## Minimum direct gap and ionisation energy for films with (11-20) faces

Using the unnamed code with HSEsol, we calculated the minimum direct gap and ionisation energy of 10 films with (11-20) faces, and the results are collected in the table. Relaxation of the structures had been done with PBE ahead of these runs.

| crystal | crystal structure | film | minimum direct gap (eV) | ionisation energy (eV) |
|---|---|---|---|---|
| Ga3SbAs2(11-20) | P3m1 | 6.3 Å | 1.0 | 5.299 |
| GaInAs2(11-20) | R3m | 10.6 Å | 1.3 | 5.292 |
| SnPb4Te2Se3(11-20) | R3m | 8.9 Å | 1.5 | 5.091 |
| Si3Sn(11-20) | R3m | 10.2 Å, H-capped | 1.5 | 4.954 |
| ZnHg2SeS2(11-20) | P3m1 | 8.3 Å | 1.7 | 6.242 |
| CdHgTeSe(11-20) | P3m1 | 9.1 Å | 1.7 | 5.897 |
| CoAgO2(11-20) | P6_3/mmc | 7.2 Å | 1.9 | 5.947 |
| CsKPtBr3Cl3(11-20) | R3m | 15.0 Å | 2.8 | 7.525 |
| AlInO3(11-20) | R3m | 9.8 Å | 2.8 | 6.730 |
| MgZn2O3(11-20) | P3m1 | 8.2 Å | 3.2 | 6.730 |

Crystals with a higher ionisation energy mostly have a larger minimum direct gap as well, though not without exceptions. Consider Ga3SbAs2(11-20) and Si3Sn(11-20). Although the ionisation energy of Ga3SbAs2(11-20) is higher (5.299 eV against 4.954 eV), its minimum direct gap is smaller: 1.0 eV against 1.5 eV. Values of minimum direct gap range from 1.0 eV for Ga3SbAs2(11-20) up to 3.2 eV for MgZn2O3(11-20).